### Shear modulus, transverse speed of sound and elastic constant C13 of crystals that contain gallium

We now look at 17 crystals that contain gallium. Their shear modulus, transverse speed of sound and elastic constant C13, as given below, come from MACE-MPA-0 calculations carried out in MACE. These calculations are silent on whether the crystals can be made in practice. Several of them may exist only on paper.

| crystal | structure | shear modulus (GPa) | transverse speed of sound (km/s) | C13 (GPa) |
|---|---|---|---|---|
| SrGa2Pd2 | I4/mmm | 21.60 | 1.8 | 48 |
| GaIn4Sb3As2 | R3m | 19.45 | 1.9 | 27 |
| Ga6Sb2P3N | P3m1 | 19.70 | 2.0 | 43 |
| Zr2GaBiTe2 | P-4m2 | 47.69 | 2.4 | 50 |
| Th2GaH4 | I4/mcm | 56.18 | 2.4 | 60 |
| Sr6GaN5 | P6_3/mcm | 26.79 | 2.5 | 29 |
| Al2Ga4SbAs5 | P3m1 | 30.39 | 2.5 | 35 |
| ThGaSi | I-4m2 | 59.23 | 2.6 | 69 |
| Ga3SbP2 | P3m1 | 32.18 | 2.6 | 41 |
| AlGa4As5 | R3m | 33.72 | 2.7 | 37 |
| Li2GaInS4 | I-4 | 21.79 | 2.7 | 35 |
| Sc2Ga4FeGe2 | I4/mmm | 43.04 | 2.7 | 65 |
| Ga2In5N7 | R3m | 52.91 | 2.9 | 71 |
| GaBSbP | P3m1 | 41.78 | 2.9 | 30 |
| TiGaCo2 | P4/mmm | 73.84 | 3.1 | 157 |
| GaInO3 | R3c | 71.66 | 3.3 | 95 |
| GaAlN2 | R-3m | 129.53 | 4.8 | 83 |

- There is a general tendency for the shear modulus to be higher in crystals whose transverse speed of sound is higher.
- Not every pair follows this. Although Li2GaInS4 has a higher transverse speed of sound than Zr2GaBiTe2 (2.7 km/s against 2.4 km/s), its shear modulus is lower (21.79 GPa against 47.69 GPa).
- A similar case involves AlGa4As5 and Th2GaH4. Comparing the two, AlGa4As5 has the higher transverse speed of sound at 2.7 km/s, whereas Th2GaH4 has 2.4 km/s. Even so, the shear modulus of AlGa4As5 is lower than that of Th2GaH4, 33.72 GPa against 56.18 GPa.
- The 3 crystals that contain aluminium have a mean transverse speed of sound of 3.3 km/s, while the others have a mean of 2.6 km/s.